The defect formation energy, maximum shift of a host atom and outward shift of the neighbours of 13 point defects in crystals that contain tin were calculated with MACE-MPA-0 in MACE, and the results are collected in the following table.

| crystal | crystal structure | defect | defect formation energy (eV) | max. shift of a host atom (Å) | mean outward shift of neighbours (Å) |
|---|---|---|---|---|---|
| Si6Ge5Sn | Cm | Si vacancy (site 4 of 6), cell of 23 atoms | 1.27 | 2.116 | −0.58 |
| Sn4Se7S | – | Sn vacancy (site 4 of 4), sheet, cell of 35 atoms | 3.25 | 1.269 | 0.17 |
| BaSnO3 | P4/mmm | O vacancy (site 2 of 2), −3% biaxial strain in the (001) plane, cell of 29 atoms | 4.33 | 0.681 | −0.27 |
| Si2GeSnO8 | C2 | O vacancy (site 2 of 4), cell of 23 atoms | 3.92 | 0.507 | 0.04 |
| Si3Ge4Sn | R3m | Ge vacancy (site 2 of 4), cell of 31 atoms | 2.58 | 0.415 | −0.20 |
| Al2Cd3SnO8 | Cm | O vacancy (site 8 of 8), cell of 27 atoms | 2.63 | 0.313 | 0.27 |
| Zr2NiPdSn2 | R3m | Sn-on-Ni antisite, cell of 24 atoms | 3.43 | 0.246 | 0.20 |
| Ge2SnN4 | Imma | Sn vacancy, cell of 27 atoms | 5.54 | 0.197 | 0.08 |
| SiGeSn | P3m1 | Si-on-Sn antisite (next to 1 Ge and 3 Si), cell of 36 atoms | −0.22 | 0.187 | −0.18 |
| SnPbTe2 | C2/m | Pb vacancy, cell of 31 atoms | 0.91 | 0.180 | 0.00 |
| Si5Ge6Sn | Pmm2 | Sn-on-Ge antisite (site 4 of 4), cell of 24 atoms | 0.35 | 0.152 | 0.14 |
| La5Sn3 | P6_3/mcm | Sn vacancy, cell of 31 atoms | 0.86 | 0.135 | 0.02 |
| TaSnS2 | P6_3/mmc | S vacancy, cell of 31 atoms | 3.30 | 0.062 | −0.03 |

The outward shift of the neighbours ranges from −0.58 Å for the Si vacancy in Si6Ge5Sn up to 0.27 Å for the O vacancy in Al2Cd3SnO8. The outward shift of the neighbours does not follow the defect formation energy in any obvious way here.

Although the defect formation energy of the Ge vacancy in Si3Ge4Sn (2.58 eV) is close to that of the O vacancy in Al2Cd3SnO8 (2.63 eV), the two crystals differ clearly in outward shift of the neighbours, with −0.20 Å and 0.27 Å. Among the crystals, 5 contain silicon. Their mean outward shift of the neighbours is −0.16 Å, against 0.06 Å for the others. Each defect is neutral, and its energy is calculated for atoms exchanged with the pure elements.